Each row is one of 15 crystals of space group P-6m2, with its calculated elastic constant C44, bulk modulus, minimum optical phonon frequency and density. The method was PET-OMAD-S, and the program was UPET 0.3.1.

<table>
<tr><th>crystal</th><th>C44 (GPa)</th><th>bulk modulus (GPa)</th><th>min. optical phonon at Γ (cm⁻¹)</th><th>density (g/cm³)</th></tr>
<tr><td>Pt6RhIr</td><td>33</td><td>284</td><td>48.59</td><td>20.63</td></tr>
<tr><td>TaWMoN3</td><td>120</td><td>336</td><td>55.65</td><td>13.62</td></tr>
<tr><td>Ta6AlSiC4</td><td>169</td><td>222</td><td>52.51</td><td>12.80</td></tr>
<tr><td>Au2SnBi</td><td>19</td><td>84</td><td>55.11</td><td>12.56</td></tr>
<tr><td>CuRh3</td><td>85</td><td>249</td><td>98.98</td><td>11.82</td></tr>
<tr><td>NiRu3</td><td>117</td><td>290</td><td>130.33</td><td>11.81</td></tr>
<tr><td>Pd2BiAs</td><td>20</td><td>117</td><td>83.40</td><td>10.50</td></tr>
<tr><td>TaNb2CN2</td><td>155</td><td>290</td><td>122.43</td><td>10.36</td></tr>
<tr><td>La2ZnPtGe2</td><td>39</td><td>81</td><td>44.45</td><td>8.41</td></tr>
<tr><td>ScTi6W</td><td>32</td><td>120</td><td>84.70</td><td>6.30</td></tr>
<tr><td>In2SbP3</td><td>28</td><td>74</td><td>58.45</td><td>5.82</td></tr>
<tr><td>Ga2CuSiN4</td><td>63</td><td>208</td><td>66.73</td><td>5.78</td></tr>
<tr><td>ScTi6Mo</td><td>24</td><td>121</td><td>80.90</td><td>5.24</td></tr>
<tr><td>LuMg6Hf</td><td>25</td><td>48</td><td>58.68</td><td>4.66</td></tr>
<tr><td>Li6GaCu</td><td>9</td><td>24</td><td>69.69</td><td>2.35</td></tr>
</table>

Elastic constant C44 and bulk modulus go together, as a rule. A higher elastic constant C44 mostly comes with a higher bulk modulus. Compare La2ZnPtGe2 with ScTi6Mo. The elastic constant C44 is 39 GPa for La2ZnPtGe2 and 24 GPa for ScTi6Mo. The bulk modulus is 81 GPa and 121 GPa. So La2ZnPtGe2 has the higher elastic constant C44 and yet the lower bulk modulus. Averaged over the 3 crystals that contain tantalum, the bulk modulus is 283 GPa. Over all other crystals it is 142 GPa.

A calculation like this says nothing about synthesis. Some of these crystals exist only on paper.